# Table of band gap, mean nearest-neighbour distance and density for crystals that contain oxygen

8 crystals that contain oxygen with their band gap, mean nearest-neighbour distance and density, calculated with rev-vdW-DF2 in VASP 6.6.1. The mean atomic mass is not calculated but taken from the formula.

<table>
<tr><th>crystal</th><th>structure</th><th>mean atomic mass (u)</th><th>band gap (eV)</th><th>mean nearest-neighbour distance (Å)</th><th>density (g/cm³)</th></tr>
<tr><td>Mg3H4O5</td><td>P-3m1</td><td>13.1</td><td>3.91</td><td>1.35</td><td>2.60</td></tr>
<tr><td>Ge2H2O3</td><td>R-3</td><td>27.9</td><td>4.24</td><td>1.63</td><td>3.42</td></tr>
<tr><td>Hg2MoO4</td><td>P2_1/c</td><td>80.2</td><td>1.80</td><td>1.90</td><td>7.34</td></tr>
<tr><td>MnSbO3</td><td>P4mm</td><td>44.9</td><td>0.00</td><td>1.99</td><td>6.06</td></tr>
<tr><td>MgSnO3</td><td>R-3</td><td>38.2</td><td>2.67</td><td>2.05</td><td>5.53</td></tr>
<tr><td>MgGe2SnO4</td><td>I4mm</td><td>44.0</td><td>0.91</td><td>2.06</td><td>4.72</td></tr>
<tr><td>Ca2TaBiO6</td><td>Pmm2</td><td>56.6</td><td>1.54</td><td>2.06</td><td>5.70</td></tr>
<tr><td>CrCdO2</td><td>P4/mmm</td><td>49.1</td><td>0.00</td><td>2.09</td><td>6.72</td></tr>
</table>

The largest mean nearest-neighbour distance belongs to CrCdO2 at 2.09 Å, the smallest mean nearest-neighbour distance to Mg3H4O5 at 1.35 Å. Band gap tends to fall as mean nearest-neighbour distance rises in this table. Against the trend, Ca2TaBiO6 has a larger mean nearest-neighbour distance than MnSbO3, 2.06 Å against 1.99 Å, while its band gap of 1.54 eV is larger than the 0.00 eV of MnSbO3.